I calculated the maximum shift of a host atom and outward shift of the neighbours of 9 point defects in crystals that contain palladium with PBE, using VASP, and collect the results in the table below.

```
crystal	crystal structure	defect	max. shift of a host atom (Å)	mean outward shift of neighbours (Å)
CoPd3	Cu3Au type	Co-on-Pd antisite, cell of 32 atoms	0.05	-0.05
Pd2Pt	I4/mmm	Pd vacancy, cell of 26 atoms	0.06	-0.05
PdPtSi	half-Heusler	Si vacancy, cell of 23 atoms	0.08	-0.03
Ni2Pd	CdI2 type	Pd-on-Ni antisite, cell of 27 atoms	0.08	0.04
SrPd2As2	P4/nmm	Pd vacancy (4-fold site), cell of 29 atoms	0.09	0.04
ZnAl4Pd	I222	Pd-on-Zn antisite, −1.2% biaxial strain in the (100) plane, cell of 24 atoms	0.11	-0.03
InPd5P	P4/mmm	Pd-on-P antisite, cell of 28 atoms	0.13	0.13
PdTe2	Pa-3	Te vacancy, cell of 23 atoms	0.20	0.02
PdPtSi2	Pmc2_1	Pd-on-Si antisite (next to 4 Pd, 2 Pt and 2 Si), cell of 32 atoms	0.29	0.07
```

Crystals with a larger outward shift of the neighbours tend to have a larger maximum shift of a host atom as well, although the trend is not strict. This does not hold for the Pd-on-Ni antisite in Ni2Pd and the Pd-on-Zn antisite in ZnAl4Pd. Although the Pd-on-Ni antisite in Ni2Pd has the larger outward shift of the neighbours (0.04 Å against -0.03 Å), its maximum shift of a host atom (0.08 Å) is smaller than that of the Pd-on-Zn antisite in ZnAl4Pd (0.11 Å). At 0.29 Å, the maximum shift of a host atom of the Pd-on-Si antisite in PdPtSi2 is the largest in the table. The smallest maximum shift of a host atom, 0.05 Å, belongs to the Co-on-Pd antisite in CoPd3.